Table of maximum zone-centre phonon frequency without LO shift and lattice parameter a for crystals of space group Pmm2 that contain phosphorus

The table lists the maximum zone-centre phonon frequency without LO shift and lattice parameter a of 10 crystals of space group Pmm2 that contain phosphorus, calculated with PBE in VASP 6.6.1.

| crystal | max. phonon at Γ, no LO shift (cm⁻¹) | a (Å) |
|---|---|---|
| SrCdPCl | 287 | 4.781 |
| SrHgPI | 314 | 4.604 |
| SrHgPBr | 329 | 4.546 |
| SrHgPCl | 338 | 4.498 |
| MgCdPCl | 385 | 4.395 |
| Al3InAs2P2 | 419 | 4.038 |
| Ga4As3P | 334 | 4.023 |
| Al8AsP7 | 455 | 3.914 |
| InBAsP | 589 | 3.625 |
| TaNb3P4 | 386 | 3.338 |

Of all entries, InBAsP has the highest maximum zone-centre phonon frequency without LO shift, at 589 cm⁻¹, and SrCdPCl the lowest, at 287 cm⁻¹. Crystals with a larger lattice parameter a mostly have a lower maximum zone-centre phonon frequency without LO shift. An exception: MgCdPCl, with lattice parameter a 4.395 Å, has a maximum zone-centre phonon frequency without LO shift of 385 cm⁻¹, while Ga4As3P, with lattice parameter a 4.023 Å, has 334 cm⁻¹. So MgCdPCl has the larger lattice parameter a, but its maximum zone-centre phonon frequency without LO shift is higher.